## Results for crystals that contain tin: density and volume per atom

The table below lists the density and volume per atom of 11 crystals that contain tin, as they were calculated with PBE in GPAW. The column with the mean atomic mass did not come from the calculations but from the formulas.

\begin{tabular}{lrrr}
\hline
crystal & mean atomic mass (u) & density (g/cm³) & volume per atom (Å³) \\
\hline
TiSi4SnC4 (P3m1) & 32.7 & 4.1 & 13.4 \\
LiPd2Sn (Heusler) & 84.6 & 8.8 & 16.0 \\
Ni3SnPbS2 (R-3m) & 80.9 & 7.7 & 17.5 \\
Si6GeSn2C3 (Cm) & 42.9 & 4.0 & 17.6 \\
HfGeSnC (P3m1) & 95.5 & 7.9 & 19.9 \\
Pt3Sn2TeS (R3m) & 140.3 & 10.5 & 22.3 \\
AgSn (CsCl type) & 113.3 & 8.3 & 22.6 \\
Si4Ge5Sn (Cm) & 59.4 & 4.2 & 23.4 \\
Ge3Sn2Pb4C3 (P3m1) & 110.0 & 7.6 & 24.0 \\
SiSnS4 (P2) & 45.8 & 2.9 & 25.8 \\
Ge3Sn (P-3m1) & 84.1 & 5.2 & 26.9 \\
\hline
\end{tabular}

In most cases, a crystal with a higher density than another also had a higher mean atomic mass. One exception was TiSi4SnC4: its density was higher than that of SiSnS4 (4.1 g/cm³ against 2.9 g/cm³), yet its mean atomic mass, 32.7 u, was lower than the 45.8 u of SiSnS4. Although the atoms of SiSnS4 were heavier on average than those of TiSi4SnC4, SiSnS4 had the lower density. This was because each atom occupied more space, 25.8 Å³ compared with 13.4 Å³, and density is mean atomic mass over volume per atom. Crystals that contain silicon, of which there were 4, had a mean density of 3.8 g/cm³, compared with 8.0 g/cm³ for all others.

Such calculations left open whether all these crystals could be made. Some of them had never existed except on paper.